Each row is one of 13 crystals with the half-Heusler structure. The columns give density, longitudinal speed of sound and heat capacity at 300 K. Every value was calculated with PBEsol, using Quantum ESPRESSO 7.5.

```
crystal	density (g/cm³)	longitudinal speed of sound (km/s)	isobaric heat capacity at 300 K (J/(K·mol of atoms))
KNaSe	2.5	3.55	25.19
LiCdAs	5.3	4.24	23.79
MgNiSb	6.3	5.04	24.09
LiInSi	4.2	5.20	22.84
CaMgGe	3.0	5.32	23.86
MgNiAs	5.6	5.33	24.02
NaAlGe	3.2	5.35	23.52
NaLiS	1.8	5.44	23.56
ZrNiSn	8.0	5.50	23.65
RuWSi	10.8	5.75	22.51
VRuSi	6.6	6.13	23.71
LiAlGe	3.4	6.18	22.17
LiMgN	2.5	9.37	18.48
```

The trend is negative. A higher longitudinal speed of sound usually comes with a lower heat capacity at 300 K. VRuSi and LiInSi form an exception. VRuSi has a higher longitudinal speed of sound (6.13 km/s against 5.20 km/s). Its heat capacity at 300 K is higher all the same (23.71 J/(K·mol of atoms) against 22.84 J/(K·mol of atoms)). The tendency also breaks for MgNiAs and LiCdAs. MgNiAs leads in longitudinal speed of sound with 5.33 km/s to 4.24 km/s. Its heat capacity at 300 K of 24.02 J/(K·mol of atoms) is nonetheless higher than the 23.79 J/(K·mol of atoms) found for LiCdAs. For longitudinal speed of sound, LiMgN leads with 9.37 km/s. KNaSe comes last with 3.55 km/s.